This table holds 12 films with (100) faces. For each one it gives the ionisation energy, electron affinity and mean nearest-neighbour distance, as calculated with r2SCAN in the unnamed plane-wave code.

```json
[
  {"crystal": "Mg3Zn2O5(100)", "crystal structure": "C2/m", "film": "17.3 Å", "ionisation energy (eV)": 5.0, "electron affinity (eV)": 4.987, "mean nearest-neighbour distance (Å)": 2.03},
  {"crystal": "CdHg2Se2S(100)", "crystal structure": "Cmc2_1", "film": "19.2 Å", "ionisation energy (eV)": 5.8, "electron affinity (eV)": 5.020, "mean nearest-neighbour distance (Å)": 2.58},
  {"crystal": "TiO2(100)", "crystal structure": "Pbcn", "film": "9.1 Å", "ionisation energy (eV)": 8.1, "electron affinity (eV)": 5.262, "mean nearest-neighbour distance (Å)": 1.84},
  {"crystal": "Sn2Te5(100)", "crystal structure": "C2/m", "film": "17.5 Å", "ionisation energy (eV)": 4.8, "electron affinity (eV)": 3.966, "mean nearest-neighbour distance (Å)": 2.87},
  {"crystal": "HfO2(100)", "crystal structure": "P4_2/nmc", "film": "8.9 Å", "ionisation energy (eV)": 5.3, "electron affinity (eV)": 1.578, "mean nearest-neighbour distance (Å)": 2.05},
  {"crystal": "KLaHf2O6(100)", "crystal structure": "I-42m", "film": "11.4 Å", "ionisation energy (eV)": 6.1, "electron affinity (eV)": 1.866, "mean nearest-neighbour distance (Å)": 2.13},
  {"crystal": "KAuS(100)", "crystal structure": "Cmcm", "film": "6.3 Å", "ionisation energy (eV)": 4.7, "electron affinity (eV)": 2.233, "mean nearest-neighbour distance (Å)": 2.60},
  {"crystal": "BaLi2GeS4(100)", "crystal structure": "I-42m", "film": "10.0 Å", "ionisation energy (eV)": 6.4, "electron affinity (eV)": 3.648, "mean nearest-neighbour distance (Å)": 2.39},
  {"crystal": "Ag2HgGeSe4(100)", "crystal structure": "I-42m", "film": "11.8 Å", "ionisation energy (eV)": 6.1, "electron affinity (eV)": 5.101, "mean nearest-neighbour distance (Å)": 2.45},
  {"crystal": "TeO2(100)", "crystal structure": "P2_12_12_1", "film": "4.3 Å", "ionisation energy (eV)": 6.3, "electron affinity (eV)": 2.257, "mean nearest-neighbour distance (Å)": 1.89},
  {"crystal": "SiO2(100)", "crystal structure": "–", "film": "8 Å, O at the surface", "ionisation energy (eV)": 9.0, "electron affinity (eV)": 3.551, "mean nearest-neighbour distance (Å)": 1.73},
  {"crystal": "Cu2GeS3(100)", "crystal structure": "Imm2", "film": "5.6 Å", "ionisation energy (eV)": 5.2, "electron affinity (eV)": 5.063, "mean nearest-neighbour distance (Å)": 2.21}
]
```

In most cases, a crystal with a higher ionisation energy has a smaller mean nearest-neighbour distance. This is a tendency, not a law. Among the departures from this tendency is Ag2HgGeSe4(100). Its ionisation energy of 6.1 eV exceeds the 5.0 eV of Mg3Zn2O5(100), whereas its mean nearest-neighbour distance (2.45 Å) is larger than the 2.03 Å found for Mg3Zn2O5(100). The ionisation energy averages 6.6 eV over the 6 crystals that contain oxygen. Over the other crystals it averages 5.5 eV. The ionisation energy is highest for SiO2(100) (9.0 eV) and lowest for KAuS(100) (4.7 eV). BaLi2GeS4(100) and TeO2(100) have nearly the same ionisation energy: 6.4 eV and 6.3 eV. Their mean nearest-neighbour distance differs clearly, 2.39 Å against 1.89 Å.